### Calculated density of states near the Fermi level and maximum atomic spin moment of point defects in crystals that contain platinum

The table below lists the density of states near the Fermi level and maximum atomic spin moment of 9 point defects in crystals that contain platinum, all calculated at the PBEsol level with FLEUR.

| crystal | crystal structure | defect | DOS within 0.4 eV of the Fermi level (states/eV per atom) | max. spin moment of an atom (μB) |
|---|---|---|---|---|
| Ni2Pt | P-3m1 | 25% Ag, −3% biaxial strain in the (0001) plane | 1.18 | 0.747 |
| Fe2NiPt | P4/mmm | 25% Co | 0.87 | 2.711 |
| Fe6CoPt | P4/mmm | 16.7% Mn | 1.02 | 2.621 |
| MnFe2Ni5Pt4 | P4mm | 20% Au | 0.94 | 3.397 |
| NiCu8Pt3 | Pmmm | 12.5% Co | 0.74 | 1.905 |
| FeCoNiPt | Pmmm | 25% Pd | 0.82 | 2.905 |
| FeNi4Pt | P3m1 | 25% Li | 0.92 | 2.542 |
| Fe2CoPt | P-6m2 | 25% Al | 1.18 | 2.559 |
| Fe5Co2Ni2Pt | P4mm | 20% Au | 0.94 | 2.769 |

Of the crystals in the table, MnFe2Ni5Pt4 with 20% Au has the largest maximum atomic spin moment, at 3.397 μB, and Ni2Pt with 25% Ag the smallest, at 0.747 μB. No evident connection between the density of states near the Fermi level and the maximum atomic spin moment emerges from these values.